A table of ionisation energy and band gap for films with (100) faces

Below are 10 films with (100) faces with their ionisation energy and band gap, each calculated with MS2 using VASP 6.6.1. The crystal structures were relaxed beforehand with PBE.

| crystal | crystal structure | film | ionisation energy (eV) | band gap (eV) |
|---|---|---|---|---|
| SiO2(100) | rutile | 6.4 Å | 8.98 | 4.98 |
| SnO2(100) | rutile | 12.1 Å | 8.27 | 1.64 |
| GeSnO4(100) | P-42_1m | 9.3 Å | 8.25 | 1.80 |
| NaTaO3(100) | Cmcm | 10.8 Å | 7.18 | 3.61 |
| Al2O3(100) | C2/m | 17.4 Å | 7.00 | 4.63 |
| ZnSnO3(100) | C2/m | 10.4 Å | 6.89 | 1.75 |
| ZrTiO4(100) | I-4m2 | 5.9 Å | 6.77 | 2.89 |
| YTaO4(100) | I-4m2 | 8.0 Å | 6.69 | 3.72 |
| LiAg3Cl4(100) | C2/m | 6.4 Å | 5.99 | 2.33 |
| Si4GeSn(100) | Imm2 | 4.0 Å, H-capped | 5.05 | 1.97 |

We see no clear trend linking the band gap to the ionisation energy in this set.